### Transverse speed of sound, band gap and bulk modulus of crystals that contain tantalum

Unnamed-code calculations at the r2SCAN+D3(BJ) level were carried out for 6 crystals that contain tantalum, and the resulting transverse speed of sound, band gap and bulk modulus are tabulated below. Such calculations give no indication of whether every one of these crystals can be made, and some of them exist only on paper.

| crystal | transverse speed of sound (km/s) | band gap (eV) | bulk modulus (GPa) |
|---|---|---|---|
| Ba2TaAlO6 (Fm-3m) | 3.8 | 4.2 | 182.21 |
| TaP (I4_1md) | 3.5 | 0.0 | 221.59 |
| Ta2AsP (Pc) | 3.2 | 0.0 | 207.04 |
| Sr3LiTaO6 (R-3c) | 3.0 | 4.4 | 104.91 |
| TaAs (I4_1md) | 3.0 | 0.0 | 194.25 |
| Na2TaNbO6 (R3) | 2.9 | 4.8 | 93.08 |

Where the band gap is larger, the bulk modulus is, as a rule, lower. The mean band gap amounts to 4.5 eV among the 3 crystals that contain oxygen and to 0.0 eV among the rest.